**Band gap, volume per atom and formation energy of crystals that contain indium**

We calculated the band gap, volume per atom and formation energy of 6 crystals that contain indium. The method was r2SCAN, and the program was VASP.

```json
[
  {"crystal": "GaIn4Sb4As", "structure": "Imm2", "band gap (eV)": 0.00, "volume per atom (Å³)": 32.5, "formation energy (eV/atom)": -0.244},
  {"crystal": "InCuGeSnO6", "structure": "R3", "band gap (eV)": 0.00, "volume per atom (Å³)": 11.5, "formation energy (eV/atom)": -1.549},
  {"crystal": "AlInSbP", "structure": "Pmm2", "band gap (eV)": 0.62, "volume per atom (Å³)": 27.2, "formation energy (eV/atom)": -0.327},
  {"crystal": "AlGa4InN6", "structure": "P3m1", "band gap (eV)": 1.24, "volume per atom (Å³)": 11.9, "formation energy (eV/atom)": -0.699},
  {"crystal": "NaInSe2", "structure": "R-3m", "band gap (eV)": 1.49, "volume per atom (Å³)": 24.0, "formation energy (eV/atom)": -1.012},
  {"crystal": "LaIn2BiO6", "structure": "Pmn2_1", "band gap (eV)": 3.33, "volume per atom (Å³)": 13.9, "formation energy (eV/atom)": -2.201}
]
```

The volume per atom ranges from 11.5 Å³ for InCuGeSnO6 to 32.5 Å³ for GaIn4Sb4As. As a rule, the volume per atom is larger where the formation energy is higher. The rule does not always hold. Among the departures from this tendency is InCuGeSnO6. Its formation energy of -1.549 eV/atom exceeds the -2.201 eV/atom of LaIn2BiO6, whereas its volume per atom (11.5 Å³) is smaller than the 13.9 Å³ found for LaIn2BiO6.